### Computed values of volume per atom, Young's modulus and effective hole mass for crystals that contain cadmium

The following table gives the calculated volume per atom, Young's modulus and effective hole mass of 7 crystals that contain cadmium. The calculations were carried out with PBE in the unnamed plane-wave code.

| crystal | structure | volume per atom (Å³) | Young's modulus (GPa) | hole mass (mₑ) |
|---|---|---|---|---|
| CdTe | wurtzite | 36.3 | 35 | 0.2 |
| CdPb4Te2Se3 | Cm | 30.7 | 36 | 0.3 |
| ZnCd4Te5 | Imm2 | 34.8 | 39 | 0.1 |
| MgCd2Se2S | I-4m2 | 27.5 | 43 | 0.3 |
| Mg2ZnCdSe4 | Pm | 26.8 | 46 | 0.4 |
| ZnCd3Se4 | Pmm2 | 28.1 | 46 | 0.2 |
| CdS | wurtzite | 26.0 | 47 | 0.3 |

The volume per atom ranges from 26.0 Å³ for CdS to 36.3 Å³ for CdTe. In general, a higher Young's modulus is accompanied by a smaller volume per atom, although the relation is not strict. An exception is provided by ZnCd4Te5 and CdPb4Te2Se3. The Young's modulus is higher for ZnCd4Te5, at 39 GPa compared with 36 GPa, yet the volume per atom of ZnCd4Te5 is larger, at 34.8 Å³ compared with 30.7 Å³.

It should be kept in mind that these calculations say nothing about whether all of the crystals can be made. Some of them exist only on paper.